### Calculated mean nearest-neighbour distance and surface energy of films with (001) faces

The table below holds the mean nearest-neighbour distance and surface energy for 8 films with (001) faces. All values are computed with MACE-MPA-0+D3(BJ) in MACE.

```
crystal      crystal structure    film  mean nearest-neighbour distance (Å)  surface energy (J/m²)
HfO2(001)             P4_2/mnm   9.6 Å                                1.980                    2.1
Al2O3(001)                C2/m  21.9 Å                                1.782                    1.7
SiGeO4(001)             P2_1/c   7.0 Å                                1.715                    2.0
GeSnO4(001)             P2_1/c   5.1 Å                                1.880                    1.5
GeN2(001)                 Pa-3   9.4 Å                                1.635                    1.3
ZnSnO3(001)               C2/m  18.0 Å                                1.971                    0.9
CdSb(001)                 Pbca  12.8 Å                                2.808                    0.5
CoSi(001)                P2_13   6.6 Å                                2.294                    2.8
```

The surface energy is highest for CoSi(001), at 2.8 J/m², and lowest for CdSb(001), at 0.5 J/m². The mean nearest-neighbour distance and the surface energy do not follow each other in any clear way here. HfO2(001) and ZnSnO3(001) have nearly the same mean nearest-neighbour distance (1.980 Å and 1.971 Å), but clearly different surface energy: 2.1 J/m² against 0.9 J/m².